Results: bulk modulus and mean nearest-neighbour distance for crystals of two elements

The table below lists the bulk modulus and mean nearest-neighbour distance of 17 crystals of two elements, which I calculated with vdW-DF-cx in VASP 6.6.1. I did not calculate the mean atomic mass. It is fixed by the formula of each crystal.

```
crystal	structure	bulk modulus (GPa)	mean nearest-neighbour distance (Å)	mean atomic mass (u)
VC	rock salt	323.37	2.068	31.48
TaC	rock salt	341.14	2.228	96.48
GaP	zinc blende	83.07	2.360	50.35
MoSb	CsCl type	175.90	2.853	108.86
CdO	rock salt	144.19	2.358	64.20
NbMo	CsCl type	234.60	2.777	94.43
SnC7	P-43m	270.81	1.715	25.35
ZrRu	CsCl type	198.24	2.804	96.15
ZnO	rock salt	182.95	2.142	40.69
NbC	rock salt	315.43	2.242	52.46
GaAs	zinc blende	67.52	2.459	72.32
GaSb	zinc blende	50.27	2.655	95.74
FeMo	CsCl type	243.71	2.574	75.90
NaIn3	Cu3Au type	32.75	3.289	91.86
InMo	CsCl type	162.18	2.837	105.38
BaAl2	cubic Laves	45.69	3.151	63.76
LaAl2	cubic Laves	70.99	3.024	64.29
```

- TaC has the highest bulk modulus in the table, 341.14 GPa, and NaIn3 has the lowest bulk modulus, 32.75 GPa.
- As a rule in this table, a larger mean nearest-neighbour distance goes together with a lower bulk modulus.
- An exception is MoSb: its mean nearest-neighbour distance is larger than that of GaAs (2.853 Å against 2.459 Å), yet its bulk modulus is higher (175.90 GPa against 67.52 GPa).
- I find no consistent direction in bulk modulus when one element moves down its group: VC 323.37 GPa, NbC 315.43 GPa, TaC 341.14 GPa.
- Among the entries, 4 crystals contain carbon. Their mean bulk modulus is 312.69 GPa, while the others average 130.16 GPa.